In this example, GPAW and r2SCAN were used to calculate the minimum direct gap, ionisation energy and electron affinity for 7 films with (0001) faces, and the results are collected in the table below.

| crystal | crystal structure | film | minimum direct gap (eV) | ionisation energy (eV) | electron affinity (eV) |
|---|---|---|---|---|---|
| C(0001) | P6_3/mmc | 12.5 Å, H-capped | 2.7 | 3.2 | 0.5 |
| Na3Bi(0001) | P6_3/mmc | 9.6 Å | 0.5 | 2.9 | 2.3 |
| SiGe(0001) | P-6m2 | 6.4 Å, H-capped | 1.5 | 4.7 | 3.5 |
| Ge(0001) | P6_3/mmc | 16.5 Å, H-capped | 0.3 | 4.3 | 4.0 |
| GeO2(0001) | P3_221 | 11.4 Å | 4.6 | 8.7 | 4.4 |
| Sn(0001) | P6_3/mmc | 15.1 Å, H-capped | 0.2 | 4.6 | 4.4 |
| Ge4Br(0001) | – | 13 Å, H-capped, Br at the surface | 0.2 | 5.7 | 5.6 |

Among these crystals, Ge4Br(0001) has the largest electron affinity (5.6 eV). The smallest value, 0.5 eV, is found for C(0001). As a general pattern, the electron affinity tends to be larger where the ionisation energy is higher. Some crystals may not follow it.

Not every pair follows it. Compare C(0001) and Na3Bi(0001): the ionisation energy of C(0001) is 3.2 eV, that of Na3Bi(0001) is 2.9 eV, but for the electron affinity we find 0.5 eV for C(0001) and 2.3 eV for Na3Bi(0001), so the electron affinity of C(0001) is smaller. Of the crystals listed, 4 contain germanium. Their mean electron affinity is 4.4 eV, while the others have a mean of 2.4 eV.